### Band gap and effective electron mass across crystals of space group C2/m

I calculated the band gap and effective electron mass for 6 crystals of space group C2/m with AM05, using SIESTA, and put the results in the table below. For the geometries, I used structures that had already been relaxed with r2SCAN, a different method. The mean atomic mass is taken from the formula, not from any of the calculations.

| crystal | mean atomic mass (u) | band gap (eV) | electron mass (mₑ) |
|---|---|---|---|
| Mg2Zn2SiSnO8 | 32.4 | 2.0 | 0.308 |
| HfSi3O8 | 32.6 | 3.3 | 0.862 |
| HfSn3O8 | 55.2 | 1.8 | 0.268 |
| Ba2LaNbO6 | 60.2 | 3.0 | 0.750 |
| Tl2CO3 | 78.1 | 2.3 | 0.498 |
| Rb12IBr10Cl | 82.8 | 3.9 | 0.337 |

There is a general tendency for the effective electron mass to be larger where the band gap is larger, with some exceptions. It doesn't hold for Rb12IBr10Cl and Ba2LaNbO6. With 3.9 eV against 3.0 eV, Rb12IBr10Cl has the larger band gap of the two, yet its effective electron mass (0.337 mₑ) is smaller than that of Ba2LaNbO6 (0.750 mₑ). The effective electron mass ranges from 0.268 mₑ for HfSn3O8 up to 0.862 mₑ for HfSi3O8. With AM05, calculated band gaps usually come out below measured ones.